The following table contains the calculated electronic permittivity, maximum zone-centre phonon frequency without LO shift and minimum optical phonon frequency for 11 crystals that contain hafnium. All values were obtained with PBE+D3(BJ) in the unnamed plane-wave code.

```
crystal  structure  electronic relative permittivity  max. phonon at Γ, no LO shift (cm⁻¹)  min. optical phonon at Γ (cm⁻¹)
ZrHf2S6      P-3m1                              9.40                                   347                            21.94
HfTiCl8         P2                              3.54                                   440                            41.77
HfSnS4       P-3m1                              8.29                                   353                            26.17
ZrHfCl8         P2                              3.28                                   391                            39.55
ZrHfI8          P2                              5.50                                   219                            25.93
ZrHfF8        C222                              2.65                                   544                           100.91
HfO2      P4_2/nmc                              5.09                                   659                            60.84
HfNCl         R-3m                              5.19                                   620                           105.18
HfS2     CdI2 type                              9.04                                   331                           151.35
HfCl4         C2/c                              3.25                                   376                            48.23
HfSiO4       F-43m                              2.25                                  1055                            18.60
```

In most cases, a higher maximum zone-centre phonon frequency without LO shift was accompanied by a lower electronic permittivity. The trend was broken by HfNCl and HfCl4: although the maximum zone-centre phonon frequency without LO shift was higher for HfNCl (620 cm⁻¹) than for HfCl4 (376 cm⁻¹), the electronic permittivity of HfNCl was higher, at 5.19 against 3.25. Grouping the crystals showed that the 3 that contain sulfur had an average electronic permittivity of 8.91, while the remaining ones had an average of 3.84. With 9.40, ZrHf2S6 showed the highest electronic permittivity of all entries. At the other end, the electronic permittivity of HfSiO4 was 2.25.